Density and volume per atom: results for crystals that contain manganese

This table holds density and volume per atom for 12 crystals that contain manganese. The calculations used PET-OMat-S as implemented in UPET.

```json
[
  {"crystal": "MnCuAs", "structure": "P4/nmm", "density (g/cm³)": 7.426, "volume per atom (Å³)": 14.415},
  {"crystal": "MnBO3", "structure": "R-3c", "density (g/cm³)": 4.023, "volume per atom (Å³)": 9.390},
  {"crystal": "MnRu", "structure": "CsCl type", "density (g/cm³)": 9.660, "volume per atom (Å³)": 13.409},
  {"crystal": "Ba3Nb2MnO9", "structure": "P-3m1", "density (g/cm³)": 6.028, "volume per atom (Å³)": 14.632},
  {"crystal": "MnCr3GaSn", "structure": "P4mm", "density (g/cm³)": 8.316, "volume per atom (Å³)": 13.291},
  {"crystal": "Zr6MnTe2", "structure": "P-62m", "density (g/cm³)": 7.407, "volume per atom (Å³)": 21.358},
  {"crystal": "MnFe2Ni6Pd3", "structure": "Pmm2", "density (g/cm³)": 9.357, "volume per atom (Å³)": 12.394},
  {"crystal": "MnCuAuPt", "structure": "Pmm2", "density (g/cm³)": 14.170, "volume per atom (Å³)": 14.957},
  {"crystal": "MnFe2CoNi2", "structure": "P2/m", "density (g/cm³)": 8.135, "volume per atom (Å³)": 11.667},
  {"crystal": "Mn2Sn", "structure": "P6_3/mmc", "density (g/cm³)": 7.883, "volume per atom (Å³)": 16.050},
  {"crystal": "SrMn2P2", "structure": "P-3m1", "density (g/cm³)": 4.734, "volume per atom (Å³)": 18.200},
  {"crystal": "MnHgS2", "structure": "P-4m2", "density (g/cm³)": 5.452, "volume per atom (Å³)": 24.341}
]
```

Knowing the density of a crystal here does not tell much about its volume per atom. Divide the mean atomic mass in u by the volume per atom in Å³. Multiplying by 1.6605 gives the density in g/cm³. With 7.426 g/cm³ and 7.407 g/cm³, MnCuAs and Zr6MnTe2 are nearly equal in density. Their volume per atom is not: 14.415 Å³ versus 21.358 Å³.